Calculations with r2SCAN in the unnamed code gave the surface energy, ionisation energy, band gap and mean nearest-neighbour distance of 13 films with (010) faces that contain phosphorus, which are listed in the table.

```
crystal	crystal structure	film	surface energy (J/m²)	ionisation energy (eV)	band gap (eV)	mean nearest-neighbour distance (Å)
La5As4P(010)	Immm	9.1 Å	0.6	3.79	0.15	3.03
Nb2AsP(010)	Imm2	3.4 Å	1.9	4.95	0.17	2.44
OsP2(010)	Pnnm	5.9 Å	2.0	5.27	0.39	2.24
AlGa3As2P2(010)	Cm	5.9 Å	0.9	5.54	0.65	2.37
HgP4(010)	P2_1/c	10.4 Å	0.7	5.10	0.68	2.26
GaIn2AsP2(010)	Cc	18.5 Å	0.7	5.35	1.32	2.44
Al5As2P3(010)	Imm2	9.8 Å	0.9	5.90	1.37	2.37
Al2Ga2AsP3(010)	Cm	7.9 Å	0.9	5.72	1.58	2.34
GaIn3P4(010)	Cm	8.2 Å	0.7	5.49	1.63	2.44
MgGeP2(010)	Pna2_1	12.2 Å	0.7	5.69	1.68	2.34
GaInAsP(010)	Cm	4.1 Å	0.5	5.75	2.19	2.37
Al2GaAsP2(010)	Imm2	3.9 Å	0.7	5.87	2.38	2.31
AlGa3P2N2(010)	Cm	3.5 Å	0.7	6.00	2.85	1.95
```

AlGa3P2N2(010) had the largest band gap, at 2.85 eV, and La5As4P(010) the smallest, at 0.15 eV. Crystals with a larger band gap mostly had a higher ionisation energy as well. An exception appeared between MgGeP2(010) and Al5As2P3(010). The band gap was 1.68 eV for MgGeP2(010) and 1.37 eV for Al5As2P3(010), but the ionisation energy was 5.69 eV and 5.90 eV, so the ionisation energy of MgGeP2(010) was lower. Likewise, GaIn2AsP2(010) showed the larger band gap (1.32 eV, compared with 0.65 eV for AlGa3As2P2(010)), while its ionisation energy was lower (5.35 eV, compared with 5.54 eV). The 7 crystals that contain gallium had a mean band gap of 1.80 eV. The others had a mean of 0.74 eV.